This table gives calculated values of the volume per atom and density for 14 crystals that contain cadmium. The calculations used PBE as implemented in VASP 6.6.1. The mean atomic mass requires no calculation beyond the formula, so it is not a computed result. Volumes from PBE are usually a little larger than measured ones, which makes the densities slightly too low.

| crystal | structure | mean atomic mass (u) | volume per atom (Å³) | density (g/cm³) |
|---|---|---|---|---|
| Mg4Cd | P1 | 42 | 24.40 | 2.9 |
| Na2CdS2 | P-3m1 | 45 | 33.08 | 2.2 |
| MgCd2O3 | P6/mmm | 50 | 15.37 | 5.3 |
| CdSi2 | CdI2 type | 56 | 20.21 | 4.6 |
| Cd3O4 | R-3m | 57 | 13.66 | 7.0 |
| Mg5CdSe6 | P-4m2 | 59 | 27.39 | 3.6 |
| CdZnS2 | P-4m2 | 60 | 23.12 | 4.3 |
| Be2CdSe3 | P6/mmm | 61 | 20.18 | 5.0 |
| MgCd3Se4 | Pm-3m | 85 | 23.88 | 5.9 |
| KCd2 | I4/mmm | 88 | 33.69 | 4.3 |
| CdSe2 | P4/mmm | 90 | 25.33 | 5.9 |
| Cd3Fe | Cu3Au type | 98 | 18.81 | 8.7 |
| Cd3Fe | Fm-3m | 98 | 18.19 | 9.0 |
| Cd2Ir | P6/mmm | 139 | 18.13 | 12.7 |

As a rule, a higher density goes with a smaller volume per atom, though the pattern is not strict. The trend does not hold everywhere. Compared with CdSi2, CdSe2 has a higher density (5.9 g/cm³ against 4.6 g/cm³), but its volume per atom is larger (25.33 Å³ against 20.21 Å³).

Despite a larger volume per atom, CdSe2 has the greater density, since its atoms are heavier on average (90 u against 56 u for CdSi2). With density defined as mean atomic mass over volume per atom, the mass difference settles the comparison. Of the crystals in the table, KCd2 has the largest volume per atom at 33.69 Å³, and Cd3O4 has the smallest, at 13.66 Å³.